Shown below are 20 point defects in crystals that contain silicon with their defect formation energy, maximum shift of a host atom and outward shift of the neighbours. All values were calculated with MACE-MPA-0 using MACE 0.3.16.

\begin{tabular}{lrrrrr}
\hline
crystal & crystal structure & defect & defect formation energy (eV) & max. shift of a host atom (Å) & mean outward shift of neighbours (Å) \\
\hline
Si2Ge & C2/m & Si vacancy (site 3 of 4), cell of 71 atoms & 2.0 & 2.069 & -0.538 \\
Si2Ge3SnN8 & Pm & N-on-Ge antisite (site 2 of 3), cell of 28 atoms & 7.3 & 0.474 & -0.009 \\
SiGeO4 & P2/c & Si vacancy, cell of 23 atoms & 13.2 & 0.114 & 0.100 \\
NbSi2C3 & P3m1 & Si vacancy (site 2 of 2), cell of 23 atoms & 5.6 & 0.355 & 0.305 \\
Be2Si2As3P & Pm & Be-on-As antisite (site 1 of 3), cell of 32 atoms & 3.0 & 0.240 & 0.048 \\
MgCdSiSnO6 & R3 & Cd-on-Sn antisite, cell of 70 atoms & 3.6 & 0.225 & 0.143 \\
SrAg2Si2 & I4/mmm & Ag-on-Si antisite, cell of 25 atoms & 0.6 & 0.199 & 0.181 \\
SiO2 & Ima2 & O vacancy (site 2 of 3), cell of 35 atoms & 6.1 & 0.387 & -0.310 \\
NiPtSi2 & P4mm & Ni-on-Pt antisite, cell of 32 atoms & 0.3 & 0.075 & -0.068 \\
Si3N4 & P6\_3/m & N vacancy (site 1 of 2), cell of 41 atoms & 2.5 & 0.054 & -0.053 \\
SiSnC2 & P3m1 & C vacancy (next to 4 Si), cell of 31 atoms & 2.5 & 0.238 & -0.028 \\
Ti3CoNi4Si4 & Pm & Ni vacancy (site 3 of 4), cell of 23 atoms & 1.7 & 0.220 & -0.131 \\
HfTiSi4 & C2/m & Si vacancy (next to 2 Hf, 2 Si and 4 Ti), cell of 35 atoms & 1.0 & 0.397 & -0.048 \\
SiPbC2 & P3m1 & C vacancy (site 4 of 6), cell of 35 atoms & 2.3 & 0.282 & 0.162 \\
Si3GeO8 & P-4 & Si vacancy (site 2 of 2), cell of 23 atoms & 16.2 & 0.233 & 0.102 \\
Si7Ge & R3m & Ge vacancy, cell of 31 atoms & 2.6 & 0.268 & -0.263 \\
ScTaSi2O8 & I-4m2 & O vacancy (site 1 of 2), cell of 35 atoms & 5.6 & 0.201 & -0.150 \\
Si3Ge3N8 & R3 & N vacancy (next to 1 Ge and 2 Si), cell of 27 atoms & 3.2 & 0.264 & -0.032 \\
SnSiO4 & Cmmm & O vacancy (3-fold site), cell of 23 atoms & 4.3 & 0.204 & 0.140 \\
Y2AlSi2 & Immm & Al vacancy, +1.5\% biaxial strain in the (001) plane, cell of 34 atoms & 1.7 & 0.055 & -0.042 \\
\hline
\end{tabular}

There is no obvious connection here between the defect formation energy and the maximum shift of a host atom. All defects considered are neutral. Their energies refer to atoms exchanged with the pure elements.